The minimum direct gaps of crystals that contain germanium

Using VASP 6.6.1 and evGW0@r2SCAN, we calculated the minimum direct gaps for 6 crystals that contain germanium, and the table shows the results. These calculations start from structures that had already been relaxed with another method, r2SCAN. Mean atomic masses need no calculations of this kind, since the formula fixes them.

```
crystal,minimum direct gap (eV),mean atomic mass (u)
Li4SiGeS6 (P1),5.041,26.74
ZrTiGe2O8 (Immm),3.512,34.36
Ba2ZrGeO6 (Fm-3m),6.035,53.45
ZrHf2GeO8 (C2/m),4.450,54.07
Ag4SiGeS6 (P1),2.089,60.38
TiPtGe (half-Heusler),2.386,105.19
```

Crystals with a larger minimum direct gap tend to have a lower mean atomic mass, though not in every case. The trend does not hold for Ba2ZrGeO6 and Li4SiGeS6. With 6.035 eV against 5.041 eV, Ba2ZrGeO6 is the one whose minimum direct gap is larger, but its mean atomic mass is higher (53.45 u against 26.74 u).

Ba2ZrGeO6 has the largest minimum direct gap in the table, at 6.035 eV, and Ag4SiGeS6 the smallest, at 2.089 eV. Among the 3 crystals that contain oxygen, the mean minimum direct gap is 4.666 eV. The remaining crystals average 3.172 eV.